12 films that contain silicon. Columns: mean nearest-neighbour distance and work function. Values calculated with PBEsol, run in VASP.

| crystal | crystal structure | film | mean nearest-neighbour distance (Å) | work function (eV) |
|---|---|---|---|---|
| TiSi(010) | Cmmm | 12.4 Å | 2.6181 | 3.65 |
| HfPtSi2(010) | Pmc2_1 | 13.6 Å | 2.5253 | 3.45 |
| MoSi2(001) | – | 8 Å, Si at the surface | 2.5192 | 4.47 |
| LiZrSiAs(100) | P4/nmm | 7.3 Å | 2.5140 | 3.98 |
| VSi2(0001) | P6_422 | 10.6 Å | 2.4657 | 4.21 |
| Hf2Ni3Si4(110) | Cmce | 7.2 Å | 2.3579 | 4.48 |
| CoIrSi2(001) | P2_1 | 9.2 Å | 2.3392 | 4.72 |
| Ni4SiGe(100) | Pmn2_1 | 7.5 Å | 2.3378 | 5.01 |
| HfCo2Si2(100) | I4/mmm | 3.7 Å | 2.3035 | 4.74 |
| NiCuSi(110) | half-Heusler | 5.7 Å | 2.2855 | 4.75 |
| Ni2Si(100) | Pnma | 4.9 Å | 2.2846 | 4.88 |
| TaAlSiC(11-20) | R3m | 6.1 Å | 2.1192 | 4.10 |

Where the mean nearest-neighbour distance is larger, the work function is mostly smaller. Counterexample: mean nearest-neighbour distance of CoIrSi2(001) is larger than that of TaAlSiC(11-20) (2.3392 Å, 2.1192 Å), yet the work function of CoIrSi2(001) is larger (4.72 eV, 4.10 eV). HfPtSi2(010) and MoSi2(001): nearly equal mean nearest-neighbour distance (2.5253 Å, 2.5192 Å), clearly different work function (3.45 eV, 4.47 eV). Ni4SiGe(100) has the largest work function in the table, 5.01 eV. HfPtSi2(010) has the smallest, 3.45 eV.